**Calculated density, band gap, volume per atom and maximum zone-centre phonon frequency without LO shift of crystals that contain oxygen**

The 10 crystals that contain oxygen in the table below were treated with revPBE in SIESTA, and their calculated density, band gap, volume per atom and maximum zone-centre phonon frequency without LO shift are listed.

| crystal | density (g/cm³) | band gap (eV) | volume per atom (Å³) | max. phonon at Γ, no LO shift (cm⁻¹) |
|---|---|---|---|---|
| ScAlCu2O4 (P-3m1) | 4.589 | 1.692 | 11.9 | 723 |
| BaTiO3 (Amm2) | 5.581 | 2.455 | 13.9 | 575 |
| MnAs2O6 (P-31m) | 4.952 | 0.500 | 11.2 | 655 |
| RbZr2InO6 (I-42m) | 5.657 | 1.505 | 14.1 | 738 |
| TaIrO4 (Cmmm) | 10.387 | 0.000 | 11.6 | 711 |
| CaAg2O2 (C2/c) | 4.979 | 1.319 | 19.2 | 495 |
| HfNb2O6 (C222) | 3.498 | 0.000 | 24.3 | 865 |
| HfSnO4 (Cmmm) | 7.662 | 1.830 | 13.0 | 724 |
| SiO2 (P3_221) | 2.490 | 5.783 | 13.4 | 1103 |
| BaZrO3 (cubic perovskite) | 5.976 | 3.076 | 15.4 | 461 |

We find no evident correlation between the band gap and the density across these crystals.